### Yttrium-doped crystals: density of states near the Fermi level, distance to the site's neighbours and change in volume per atom

PBEsol calculations in the unnamed plane-wave code gave the density of states near the Fermi level, distance to the site's neighbours and change in volume per atom listed here for 16 yttrium-doped crystals.

| crystal | crystal structure | defect | DOS within 0.4 eV of the Fermi level (states/eV per atom) | mean distance to neighbours (Å) | change in volume (%) |
|---|---|---|---|---|---|
| La | fcc | Y-doped, cell of 36 atoms | 1.61 | 3.6316 | -0.225 |
| Pd | fcc | Y-doped, cell of 27 atoms | 1.50 | 2.7800 | 2.094 |
| Ta | bcc | Y-doped, cell of 32 atoms | 1.29 | 2.9368 | 1.296 |
| ThTc2Si2 | I4/mmm | Y-doped, +1.6% biaxial strain in the (001) plane, cell of 25 atoms | 0.86 | 3.2657 | -0.309 |
| ThSi | Pnma | Y-doped, cell of 32 atoms | 0.76 | 3.0447 | -0.559 |
| CaRuO3 | P6_322 | Y-doped, cell of 30 atoms | 0.57 | 2.2831 | -0.787 |
| Hf2AgSb3 | P-4m2 | Y-doped, cell of 24 atoms | 0.48 | 3.0931 | 1.820 |
| W | bcc | Y-doped, cell of 32 atoms | 0.44 | 2.8062 | 1.318 |
| SrNb3O6 | R3m | Y-doped, cell of 70 atoms | 0.44 | 2.5726 | -0.182 |
| LuS | rock salt | Y-doped, cell of 32 atoms | 0.39 | 2.6940 | 0.598 |
| AuSn | NiAs type | Y-doped, cell of 32 atoms | 0.39 | 3.0072 | 2.126 |
| Hf4BiAsP2 | P-6m2 | Y-doped, cell of 32 atoms | 0.36 | 2.6453 | 1.298 |
| HfNbC2 | P4/mmm | Y-doped, cell of 32 atoms | 0.28 | 2.3312 | 1.333 |
| NbN | WC type | Y-doped, cell of 36 atoms | 0.26 | 2.3179 | 1.388 |
| Zr3HfC4 | Cmmm | Y-doped, −2.4% biaxial strain in the (110) plane, cell of 32 atoms | 0.16 | 2.3758 | 0.746 |
| BaBiO3 | C2/m | Y-doped, cell of 30 atoms | 0.12 | 2.2708 | -0.771 |

On the whole, the distance to the site's neighbours is larger where the density of states near the Fermi level is higher. Y-doped Pd and Y-doped Hf2AgSb3 are an exception. With 1.50 states/eV per atom against 0.48 states/eV per atom, Y-doped Pd has the higher density of states near the Fermi level, yet its distance to the site's neighbours of 2.7800 Å is smaller than the 3.0931 Å of Y-doped Hf2AgSb3. Mean distance to the site's neighbours: 2.3755 Å for the 3 crystals that contain oxygen, 2.8407 Å for the others.